Calculated Fermi velocity and maximum atomic spin moment of crystals of space group P4/mmm that contain oxygen

The table below lists the Fermi velocity and maximum atomic spin moment of 6 crystals of space group P4/mmm that contain oxygen, as I calculated them with r2SCAN in VASP. For the structures I relied on a prior relaxation with PBE. The mean atomic mass is listed for reference and follows from the formula alone.

```
crystal	mean Fermi velocity (×10⁵ m/s)	mean atomic mass (u)	max. spin moment of an atom (μB)
SrFeO2	3.49	43.87	3.36
LiCoO2	3.94	24.47	2.59
LiNiO2	3.86	24.41	1.33
CaFeO2	3.54	31.98	3.35
MgFeO2	4.46	28.04	3.25
FePbO2	3.33	73.76	3.40
```

In this table the largest maximum atomic spin moment belongs to FePbO2, with 3.40 μB, and the smallest maximum atomic spin moment to LiNiO2, with 1.33 μB. Every crystal keeps its place when the table is sorted by mean atomic mass instead of maximum atomic spin moment. In maximum atomic spin moment, CaFeO2 and FePbO2 are almost equal, at 3.35 μB and 3.40 μB. In mean atomic mass they are not, at 31.98 u and 73.76 u. One element changes down its group in MgFeO2 3.25 μB, CaFeO2 3.35 μB, SrFeO2 3.36 μB, and each time the maximum atomic spin moment goes up.